Computed ionisation energy, minimum direct gap and electron affinity in a set of films that contain phosphorus

The following values of ionisation energy, minimum direct gap and electron affinity were obtained by calculation for 8 films that contain phosphorus. All calculations used r2SCAN as implemented in the unnamed plane-wave code.

```
crystal           crystal structure    film  ionisation energy (eV)  minimum direct gap (eV)  electron affinity (eV)
MgGeP2(010)                  Pna2_1   8.2 Å                   5.706                     1.81                   4.046
In4AsP3(11-20)                 P3m1   6.3 Å                   5.626                     1.52                   4.130
GaP(110)                zinc blende  17.5 Å                   5.533                     2.00                   4.192
InP(110)                zinc blende   8.4 Å                   5.459                     1.62                   3.840
In3SbAsP(100)                  Imm2   8.7 Å                   4.899                     0.91                   3.992
GaInP2(110)                  Pmn2_1  10.7 Å                   4.809                     1.68                   3.223
CaCuP(11-20)               P6_3/mmc   6.0 Å                   4.207                     0.79                   3.417
Sr2Au2AsP(11-20)              P-6m2   4.4 Å                   3.695                     1.01                   2.767
```

In general, the electron affinity is larger where the ionisation energy is higher. Compared with GaP(110), MgGeP2(010) has a higher ionisation energy, 5.706 eV against 5.533 eV. Its electron affinity, however, is smaller: 4.046 eV against 4.192 eV. Among these crystals the electron affinity is largest for GaP(110) (4.192 eV) and smallest for Sr2Au2AsP(11-20) (2.767 eV).